The table lists the density and effective hole mass of 11 crystals of space group Pmc2_1, calculated with PBE+D3(BJ) in VASP.

```
crystal   density (g/cm³)  hole mass (mₑ)
Al2SbAs              4.03             0.3
SeO2                 4.18             2.3
Sb4Se3S3             5.52             0.6
MgZnSnO4             5.58             1.9
BiAsS2I2             5.88             0.6
BiSbTe3              7.30             0.1
Mo2TeSe3             7.37             1.1
WMoTeSe3             8.50             1.0
W2TeS3               8.51             0.8
W2Se3S               9.14             0.8
W2TeSe3              9.63             1.0
```

Of all entries, W2TeSe3 has the highest density (9.63 g/cm³) and Al2SbAs the lowest density (4.03 g/cm³). Sorting the rows by effective hole mass leaves the density without any recognisable pattern. The mean density is 8.95 g/cm³ among the 4 crystals that contain tungsten and 5.69 g/cm³ among the rest.